Values of formation energy and volume per atom were calculated for 9 crystals that contain zirconium using TPSS in VASP and are tabulated here.

<table>
<tr><th>crystal</th><th>formation energy (eV/atom)</th><th>volume per atom (Å³)</th></tr>
<tr><td>Zr10AlIn6Sn (P-31m)</td><td>−0.37</td><td>21.9</td></tr>
<tr><td>Zr2NbN3 (P-3m1)</td><td>−1.56</td><td>11.7</td></tr>
<tr><td>Li5ZrAs2N (P4/mmm)</td><td>−0.80</td><td>15.4</td></tr>
<tr><td>ZrAl3 (I4/mmm)</td><td>−0.50</td><td>17.2</td></tr>
<tr><td>ZrWN2 (P-6)</td><td>−1.02</td><td>11.8</td></tr>
<tr><td>ZrHfCo4 (F-43m)</td><td>−0.34</td><td>13.2</td></tr>
<tr><td>Zr10AlSnPb6 (P-31m)</td><td>−0.41</td><td>22.5</td></tr>
<tr><td>ZrTaNb2N4 (P3m1)</td><td>−1.27</td><td>11.1</td></tr>
<tr><td>ZrHfSiGe (Pm)</td><td>−0.87</td><td>17.7</td></tr>
</table>

The formation energy ranges from −1.56 eV/atom for Zr2NbN3 to −0.34 eV/atom for ZrHfCo4. The formation energy mostly increases along with the volume per atom, with some exceptions. The tendency does not hold for ZrHfSiGe and ZrHfCo4. Although ZrHfSiGe has a larger volume per atom (17.7 Å³ against 13.2 Å³), its formation energy is lower (−0.87 eV/atom against −0.34 eV/atom). The volume per atom is almost equal for Zr2NbN3 and ZrWN2, at 11.7 Å³ and 11.8 Å³. Their formation energy differs clearly, with −1.56 eV/atom against −1.02 eV/atom. Of the crystals listed, 4 contain nitrogen. Their mean formation energy is −1.16 eV/atom, while the others average −0.50 eV/atom.